Calculated here with r2SCAN in VASP: maximum atomic spin moments of 14 crystals of space group I4/mcm, one row per crystal. The geometries used here come from an earlier relaxation with PBE+U. The mean atomic mass follows from the formula alone and is not an output of the runs.

| crystal | mean atomic mass (u) | max. spin moment of an atom (μB) |
|---|---|---|
| FePbF4 | 56.51 | 3.7 |
| Cs4MnCuF8 | 57.29 | 4.6 |
| K3CoF5 | 30.14 | 2.7 |
| Sr3FeO4F | 44.63 | 3.9 |
| SrNi2B2O6 | 29.33 | 1.6 |
| LaMn2F11 | 32.70 | 2.8 |
| Ba3VO5 | 60.33 | 0.9 |
| Ba2SrCrO5 | 54.92 | 1.8 |
| Ba3FeO4F | 61.20 | 3.9 |
| LaV2F11 | 32.13 | 1.0 |
| Ca3FeO4F | 28.79 | 3.9 |
| MnAuF4 | 54.65 | 4.6 |
| BaSr2MnO5 | 49.72 | 2.6 |
| SrSc2NiO5 | 35.14 | 1.5 |

Knowing the maximum atomic spin moment of a crystal here says little about its mean atomic mass.